We collect here the ionisation energy, electron affinity and minimum direct gap of 12 films that contain sulfur. LDA calculations in GPAW provide every value. The crystal structures rest on a relaxation with PBEsol, carried out before the present calculations.

```
crystal,crystal structure,film,ionisation energy (eV),electron affinity (eV),minimum direct gap (eV)
Na2LiH3S3(100),–,"11 Å, Li at the surface",5.91,3.13,2.779
Pb3SeS2(001),Immm,12.7 Å,4.54,3.67,0.865
ZnBeTeS(010),Cm,9.7 Å,5.83,3.68,2.234
Pb3Te2S(100),I4/mmm,4.5 Å,4.85,3.77,1.132
Zn2SeS(11-20),R3m,7.8 Å,6.07,4.01,2.058
CdBiS2Cl(001),Pnma,18.8 Å,5.28,4.38,0.899
Na2AgH3S3(100),–,"11 Å, Ag at the surface",5.93,4.43,1.493
GaCuS2(11-20),P3m1,7.5 Å,5.47,4.48,0.991
SnS(110),Pnma,5.6 Å,5.39,4.56,1.051
SrSnS3(010),Pnma,7.7 Å,5.71,4.76,0.947
CdS(110),zinc blende,12.4 Å,6.17,4.84,1.333
InS(001),Pnnm,5.9 Å,5.60,4.88,0.918
```

At the top of the range in minimum direct gap stands Na2LiH3S3(100) with 2.779 eV. At the bottom stands Pb3SeS2(001) with 0.865 eV. As a rule, the crystals with the larger minimum direct gap also show the higher ionisation energy. Compare Pb3Te2S(100) with InS(001): the minimum direct gap of Pb3Te2S(100), 1.132 eV, exceeds that of InS(001), 0.918 eV, yet the ionisation energy of Pb3Te2S(100), 4.85 eV, is lower than the 5.60 eV of InS(001).